### Ionisation energy, electron affinity and minimum direct gap of films with (11-20) faces

For 8 films with (11-20) faces the calculated ionisation energy, electron affinity and minimum direct gap are given below. The calculations used HSE06 and were run in Quantum ESPRESSO 7.5. The crystal structures had been relaxed with r2SCAN before these calculations.

```
crystal,crystal structure,film,ionisation energy (eV),electron affinity (eV),minimum direct gap (eV)
SrZrO2(11-20),R3m,5.5 Å,2.722,2.4,0.30
TiSi3C4(11-20),P3m1,7.8 Å,5.085,3.6,1.52
B2PN(11-20),R3m,7.2 Å,5.553,4.4,1.89
CaZn2P2(11-20),P-3m1,4.0 Å,4.939,2.6,2.38
Al2PN(11-20),P3m1,6.9 Å,5.760,3.3,2.42
YH2Cl(11-20),P6/mmm,7.6 Å,5.857,2.9,2.94
AlBN2(11-20),P3m1,8.6 Å,5.825,2.0,3.86
Al2O3(11-20),R3m,6.0 Å,7.729,2.0,5.78
```

Broadly, a larger minimum direct gap comes with a higher ionisation energy in this table, although the pattern is not strict. For CaZn2P2(11-20) and TiSi3C4(11-20) the order is different: CaZn2P2(11-20) has the larger minimum direct gap (2.38 eV versus 1.52 eV), while its ionisation energy (4.939 eV) is lower than that of TiSi3C4(11-20) (5.085 eV). For the 3 entries that contain aluminium, the mean minimum direct gap is 4.02 eV. The remaining entries give 1.81 eV. Of all entries, Al2O3(11-20) shows the largest minimum direct gap (5.78 eV) and SrZrO2(11-20) the smallest (0.30 eV).